## Band gaps in crystals of space group Cm that contain nitrogen

For 10 crystals of space group Cm that contain nitrogen I give here the band gaps. The values come from my own calculations with PBE, run in CP2K. The structures used here had been relaxed beforehand with LDA, not with the method of the calculations themselves. I did not calculate the mean atomic mass: it follows from the formula alone.

| crystal | mean atomic mass (u) | band gap (eV) |
|---|---|---|
| AlB5N6 | 13.76 | 4.630 |
| ScAl2N3 | 23.49 | 3.817 |
| ScAl4InN6 | 29.31 | 2.759 |
| Al2InN3 | 35.13 | 2.081 |
| Ga3AlN4 | 36.52 | 2.662 |
| Al3In5P4N4 | 52.19 | 0.000 |
| TaNb3C2N2 | 63.96 | 0.000 |
| ZrHf2TiN4 | 69.01 | 0.000 |
| NbWCN | 75.69 | 0.000 |
| ZrHf5C3N3 | 88.48 | 0.000 |

Where one crystal has a larger band gap than another, its mean atomic mass is usually lower. Compare Ga3AlN4 and Al2InN3. Although the band gap of Ga3AlN4 (2.662 eV) is larger than that of Al2InN3 (2.081 eV), the mean atomic mass of Ga3AlN4 (36.52 u) is higher than that of Al2InN3 (35.13 u).